Here are 6 crystals of space group P-3m1 that contain palladium with their density and lattice parameter c. The values were calculated with WC, using SIESTA.

```json
[
  {"crystal": "InPdSn2", "density (g/cm³)": 7.89, "c (Å)": 5.478},
  {"crystal": "Al3Pd2", "density (g/cm³)": 6.08, "c (Å)": 5.189},
  {"crystal": "In2Pd9Sn", "density (g/cm³)": 11.38, "c (Å)": 6.914},
  {"crystal": "CuPdSb2", "density (g/cm³)": 8.57, "c (Å)": 5.256},
  {"crystal": "AuPdSn2", "density (g/cm³)": 10.50, "c (Å)": 5.589},
  {"crystal": "Na2PdC2", "density (g/cm³)": 3.23, "c (Å)": 5.274}
]
```

The lattice parameter c ranges from 5.189 Å for Al3Pd2 up to 6.914 Å for In2Pd9Sn. The lattice parameter c and the density mostly move together in this table, with a larger lattice parameter c usually meaning a higher density. An example that does not fit is InPdSn2, whose lattice parameter c of 5.478 Å is larger than the 5.256 Å of CuPdSb2, while its density, at 7.89 g/cm³, is lower than the 8.57 g/cm³ of CuPdSb2. A similar lattice parameter c does not guarantee a similar density. CuPdSb2 and Na2PdC2 sit at 5.256 Å and 5.274 Å, yet their density values are 8.57 g/cm³ and 3.23 g/cm³. Averaged over the 3 crystals that contain tin, the lattice parameter c is 5.994 Å. For the remaining crystals the mean is 5.240 Å.